**Table of lattice parameter c and density: crystals of space group P4/nmm that contain chlorine**

The table lists the lattice parameter c and density of 14 crystals of space group P4/nmm that contain chlorine, calculated with PBE in GPAW.

| crystal | c (Å) | density (g/cm³) |
|---|---|---|
| HfBrCl | 6.3694 | 7.32 |
| PbClF | 7.3791 | 6.88 |
| SrAgSeCl | 9.5900 | 5.17 |
| ZrBrCl | 6.4282 | 4.97 |
| SnClF | 7.5234 | 4.72 |
| BaClF | 7.3488 | 4.39 |
| BaBrCl | 8.2220 | 4.20 |
| BaHCl | 7.2794 | 4.04 |
| CrBrCl | 6.5025 | 4.04 |
| TiBrCl | 6.4549 | 4.00 |
| SrClF | 7.0605 | 3.85 |
| CsLiBrCl | 9.7384 | 3.28 |
| CsLiCl2 | 9.6207 | 2.98 |
| CaClF | 6.9356 | 2.96 |

The highest density in the table belongs to HfBrCl, at 7.32 g/cm³, and the lowest to CaClF, at 2.96 g/cm³. The density does not follow the lattice parameter c in any clear way here. HfBrCl and ZrBrCl have nearly the same lattice parameter c, 6.3694 Å and 6.4282 Å, but clearly different densities: 7.32 g/cm³ and 4.97 g/cm³.

Slightly large volumes are usual with PBE, and the densities are correspondingly slightly too low.